## Table of band gap and effective hole mass for crystals of four elements

Calculated with LAK in VASP 6.6.1, the band gap and effective hole mass of 14 crystals of four elements are set out below. The structures used had previously been relaxed with PBE.

| crystal | structure | band gap (eV) | hole mass (mₑ) |
|---|---|---|---|
| HfSi2GeO8 | Pmmm | 2.5 | 1.8 |
| HfTiPb2O6 | R3m | 3.2 | 0.7 |
| Ge2CSO | Cc | 2.0 | 1.8 |
| KTi2BiO6 | Amm2 | 3.1 | 1.6 |
| CsRbCl2O6 | R3m | 5.9 | 4.3 |
| Al2CuAuO4 | P-6m2 | 1.5 | 0.6 |
| Al2GaSb2As | P3m1 | 0.7 | 0.2 |
| SrPbS2O6 | Pm | 4.2 | 1.6 |
| ZrHfTi2O8 | Imm2 | 2.8 | 2.2 |
| Be2CdHgSe4 | P3m1 | 1.3 | 0.4 |
| Ga4In2As3P3 | P3m1 | 0.4 | 0.2 |
| Al5SbAs3P | R3m | 1.1 | 0.3 |
| TiTaGaO6 | P4_2nm | 2.5 | 1.9 |
| ScBBi2O6 | R3 | 3.4 | 1.4 |

The 10 crystals that contain oxygen have a mean effective hole mass of 1.8 mₑ, against 0.3 mₑ for the rest. Where the effective hole mass is larger, the band gap is generally larger too. Compare Ge2CSO with HfTiPb2O6: the effective hole mass is 1.8 mₑ for Ge2CSO and 0.7 mₑ for HfTiPb2O6, so larger for Ge2CSO, whereas the band gap of Ge2CSO, 2.0 eV, is smaller than that of HfTiPb2O6, 3.2 eV. Another exception is found for TiTaGaO6 and ScBBi2O6. Of the two, TiTaGaO6 has the larger effective hole mass, at 1.9 mₑ against 1.4 mₑ, but its band gap (2.5 eV) is smaller than that of ScBBi2O6 (3.4 eV). It should be borne in mind that calculations such as these do not establish whether the crystals can be made. Several exist only on paper.